Table of formation energy and band gap, crystals of space group P2_1/c that contain oxygen

The table holds calculated formation energy and band gap of 8 crystals of space group P2_1/c that contain oxygen. Method: PBEsol. Program: SIESTA. The mean atomic mass is not a calculated result. It follows from the formula.

```
crystal    mean atomic mass (u)  formation energy (eV/atom)  band gap (eV)
TaSbO                       106                      -1.048           0.00
TaAsO                        91                      -1.328           0.00
TaPO                         76                      -1.507           0.00
TaNO                         70                      -2.246           1.83
ZrHfO4                       56                      -3.581           3.57
La2MgZrO6                    49                      -3.486           4.22
TiRuO4                       35                      -2.024           0.00
LiBO2                        12                      -2.460           5.61
```

A larger band gap mostly goes with a lower formation energy. Compare LiBO2 and ZrHfO4. For LiBO2, the band gap is 5.61 eV, for ZrHfO4 it is 3.57 eV. So the band gap of LiBO2 is larger. But the formation energy of LiBO2, -2.460 eV/atom, is higher than that of ZrHfO4, -3.581 eV/atom. The formation energy is highest for TaSbO (-1.048 eV/atom) and lowest for ZrHfO4 (-3.581 eV/atom). For the 4 crystals that contain tantalum, the formation energy averages -1.532 eV/atom. For the remaining crystals it averages -2.888 eV/atom.